The table below lists the minimum direct gap and Young's modulus of 11 crystals that contain aluminium, as calculated with r2SCAN in VASP. The mean atomic mass is taken from the chemical formula and does not depend on the calculations.

```
crystal     structure  minimum direct gap (eV)  mean atomic mass (u)  Young's modulus (GPa)
AlAgS2           P3m1                      2.4                    50                   91.4
Al4SbAs3         Pmm2                      1.2                    57                  103.7
SrAlSiH          P3m1                      1.5                    36                  105.8
Al3SbP2          P3m1                      1.2                    44                  109.2
Y2AlInN4        P-4m2                      1.3                    47                  121.8
Al4GaAs3P2      I-4m2                      1.9                    46                  122.3
Al2BAsP2        I-4m2                      1.1                    34                  152.7
AlB2As3          P3m1                      1.1                    46                  193.2
LaSc2AlN4        P2/m                      0.7                    39                  239.4
AlN          wurtzite                      4.9                    20                  331.5
ScAlN2         P4/mmm                      1.1                    25                  436.2
```

Among all entries, ScAlN2 shows the highest Young's modulus and AlAgS2 the lowest Young's modulus, with values of 436.2 GPa and 91.4 GPa respectively. The two properties tend to move in opposite directions: where the Young's modulus is higher, the mean atomic mass is usually lower. One exception is AlB2As3 compared with SrAlSiH. Although the Young's modulus of AlB2As3 is higher, at 193.2 GPa against 105.8 GPa, its mean atomic mass of 46 u is higher than the 36 u of SrAlSiH. A mean Young's modulus of 282.2 GPa is found for the 4 crystals that contain nitrogen, and one of 125.5 GPa for the remaining crystals.